## Computed band gap and formation energy of crystals that contain caesium

The table below lists the band gap and formation energy of 11 crystals that contain caesium, calculated with PBE in VASP 6.6.1. The mean atomic mass is given by the formula alone, so it is not a calculated result.

| crystal | structure | band gap (eV) | formation energy (eV/atom) | mean atomic mass (u) |
|---|---|---|---|---|
| Cs2CoS2 | Ibam | 0.000 | -0.7648 | 77.8 |
| Cs2LiSbI6 | Amm2 | 0.000 | -1.0974 | 115.6 |
| CsNaCd8As6 | Pmmm | 0.000 | -0.1907 | 94.0 |
| Cs2YTa2O8 | P4/mmm | 0.000 | -2.4868 | 65.0 |
| Cs4PtIrF12 | P-3m1 | 0.000 | -2.1918 | 63.7 |
| CsRb3Pd2Bi2As2 | Amm2 | 0.454 | -0.4429 | 117.0 |
| CsAuI3 | I4/mmm | 0.786 | -0.8491 | 142.1 |
| CsNiCl3 | P6_3/mmc | 1.231 | -1.2473 | 59.6 |
| Cs2LiCl3 | Cmcm | 5.135 | -1.9348 | 63.2 |
| Cs4RbF5 | C2/m | 5.291 | -2.6469 | 71.2 |
| Cs3AlF6 | Fm-3m | 6.258 | -3.1360 | 54.0 |

CsNaCd8As6 has the highest formation energy in the table, -0.1907 eV/atom, and Cs3AlF6 the lowest, -3.1360 eV/atom. As a rule, a higher formation energy goes with a higher mean atomic mass in this table, with some exceptions. CsNiCl3 and Cs4RbF5 go against this. The formation energy of CsNiCl3 is higher (-1.2473 eV/atom against -2.6469 eV/atom), but its mean atomic mass is lower than that of Cs4RbF5 (59.6 u against 71.2 u). If you separate the 3 crystals that contain fluorine from the others, the mean formation energy comes to -2.6582 eV/atom for them and -1.1267 eV/atom for the rest.

Keep in mind that these calculations say nothing about whether each crystal can actually be made. Some of them are known only on paper.